Crystals of space group P-3m1, density, product of resistivity and mean free path, mean nearest-neighbour distance and basal-plane Drude plasma energy

I calculated the density, product of resistivity and mean free path, mean nearest-neighbour distance and basal-plane Drude plasma energy of 12 crystals of space group P-3m1 with r2SCAN in the unnamed code, and the table below lists the results.

| crystal | density (g/cm³) | resistivity × mean free path (×10⁻¹⁶ Ω m²) | mean nearest-neighbour distance (Å) | basal-plane Drude plasma energy (eV) |
|---|---|---|---|---|
| TiAl2 | 3.43 | 8.0 | 2.826 | 5.78 |
| Sc3Sb2S | 5.01 | 25.5 | 2.801 | 3.64 |
| TiAl | 3.73 | 11.0 | 2.781 | 5.24 |
| LaAl2Ga2 | 4.82 | 16.9 | 2.689 | 4.40 |
| KTiS2 | 3.03 | 17.4 | 2.653 | 3.57 |
| NiAgSn2 | 8.47 | 11.2 | 2.634 | 7.14 |
| Hf2NbCN2 | 11.69 | 9.6 | 2.259 | 6.93 |
| Zr2NbN3 | 7.58 | 7.2 | 2.255 | 8.23 |
| ZrTa2C3 | 11.59 | 10.6 | 2.252 | 6.25 |
| Hf2TiN3 | 11.30 | 7.9 | 2.208 | 7.30 |
| HfMo2C3 | 10.26 | 9.7 | 2.206 | 5.03 |
| Ti2NbC3 | 5.91 | 12.6 | 2.185 | 4.94 |

Hf2NbCN2 has the highest density in the table (11.69 g/cm³), and KTiS2 has the lowest density (3.03 g/cm³). I see a tendency for the mean nearest-neighbour distance to be smaller where the density is higher. One exception is Hf2NbCN2: its density is higher than that of Ti2NbC3 (11.69 g/cm³ against 5.91 g/cm³), yet its mean nearest-neighbour distance is larger (2.259 Å against 2.185 Å). Taking only the 3 crystals that contain hafnium, I get a mean density of 11.08 g/cm³. The others give 5.95 g/cm³.